## Calculated band gap and mean nearest-neighbour distance of films that contain oxygen

For 9 films that contain oxygen, we calculated band gap and mean nearest-neighbour distance with r2SCAN in the unnamed plane-wave code. The results are in the table.

```
crystal           crystal structure                     film  band gap (eV)  mean nearest-neighbour distance (Å)
Sr3SiO(100)                    Pnma                    3.5 Å          0.267                                 2.57
MgGeO3(10-11)                   R-3                    4.1 Å          3.511                                 1.89
CO2(001)                   P4_12_12                    9.9 Å          6.265                                 1.33
La5Bi5S2O18(001)                  –   10 Å, S at the surface          0.719                                 2.16
BaCu2PbO3(100)                    –  13 Å, Pb at the surface          1.241                                 1.97
CaCu2O3(100)                   Pmmn                    4.1 Å          0.360                                 1.90
BaSrCu2O3(100)                    –  13 Å, Sr at the surface          1.933                                 1.97
NaBiO3(11-20)                   R-3                    8.4 Å          1.348                                 2.11
Sr8Ca4As6O3(100)                  –   7 Å, Ca at the surface          0.000                                 2.72
```

In most cases, the crystal with the larger mean nearest-neighbour distance has the smaller band gap. NaBiO3(11-20) is an exception. Its mean nearest-neighbour distance is larger than that of CaCu2O3(100) (2.11 Å against 1.90 Å), but its band gap is larger (1.348 eV against 0.360 eV). The band gap is largest for CO2(001), with 6.265 eV, and smallest for Sr8Ca4As6O3(100), with 0.000 eV. The mean nearest-neighbour distance of MgGeO3(10-11) is 1.89 Å, close to the 1.90 Å of CaCu2O3(100). Yet the band gap is 3.511 eV for MgGeO3(10-11) and 0.360 eV for CaCu2O3(100).